## Formation energy, mean nearest-neighbour distance, shear modulus and bulk modulus of crystals of space group Pmmm

All values of formation energy, mean nearest-neighbour distance, shear modulus and bulk modulus in this table come from PET-OMat-S calculations performed with UPET on 7 crystals of space group Pmmm.

```
crystal      formation energy (eV/atom)  mean nearest-neighbour distance (Å)  shear modulus (GPa)  bulk modulus (GPa)
Ta3Nb4W                           0.006                               2.8362                   24              185.63
CsSnI2Cl                         -1.224                               3.2374                    5               15.09
CsGeI2Cl                         -1.089                               3.0897                    9               17.61
Ta3Si5                           -0.210                               2.5732                   94              165.29
MnFe2Ni7Pt2                      -0.164                               2.5357                   93              171.92
TiTaAlRu                         -0.371                               2.7094                   62              169.19
CsPbI2Cl                         -1.304                               3.2872                    4               14.47
```

Crystals with a higher bulk modulus tend to have a higher formation energy as well. This does not hold for TiTaAlRu compared with Ta3Si5. With a higher bulk modulus, 169.19 GPa versus 165.29 GPa, TiTaAlRu nonetheless has a lower formation energy, -0.371 eV/atom versus -0.210 eV/atom. The lowest formation energy is found for CsPbI2Cl (-1.304 eV/atom), the highest formation energy for Ta3Nb4W (0.006 eV/atom). These calculations do not establish that all of the crystals can be made, and some of them exist only on paper.